Computed defect formation energy and outward shift of the neighbours across point defects in crystals that contain sulfur

This table holds calculated defect formation energy and outward shift of the neighbours for 11 point defects in crystals that contain sulfur. The method was PET-OMat-S, and the program was UPET.

```
crystal    crystal structure                                                                        defect  defect formation energy (eV)  mean outward shift of neighbours (Å)
GaS                        –                                     Ga-on-S antisite, sheet, cell of 36 atoms                         4.695                                   0.3
Mn2AsPS6                   –                                           Mn vacancy, sheet, cell of 29 atoms                         1.353                                   0.2
ZnHgSeS                  R3m                                            Hg-on-S antisite, cell of 28 atoms                         1.816                                   0.2
RuS2                    Pa-3                                            S-on-Ru antisite, cell of 24 atoms                         5.160                                   0.1
Mn2SeS                  R-3m                                            Se-on-S antisite, cell of 28 atoms                         0.371                                   0.1
Ge4Te2SeS                 Pm  Te-on-Se antisite, −1.5% biaxial strain in the (010) plane, cell of 32 atoms                         0.380                                   0.1
MgZn3HgS5                R3m                             Mg-on-Zn antisite (site 2 of 3), cell of 30 atoms                        -1.253                                   0.1
Cr4Se3S3                  R3                                    Cr vacancy (site 3 of 4), cell of 29 atoms                         2.336                                   0.1
AgBiS2                  R-3m                                           Bi-on-Ag antisite, cell of 28 atoms                         0.737                                   0.0
GaMo4S8                F-43m                                                  Mo vacancy, cell of 25 atoms                         2.990                                   0.0
Ta5AuS                 F-43m                                                  Au vacancy, cell of 27 atoms                         1.761                                   0.0
```

The defect formation energy is highest for the S-on-Ru antisite in RuS2 and lowest for the Mg-on-Zn antisite in MgZn3HgS5. The two values are 5.160 eV and -1.253 eV. The defect formation energy gives no useful guide to the outward shift of the neighbours for these crystals.

All defects are taken as neutral. Defect energies refer to exchange of atoms with the pure elements.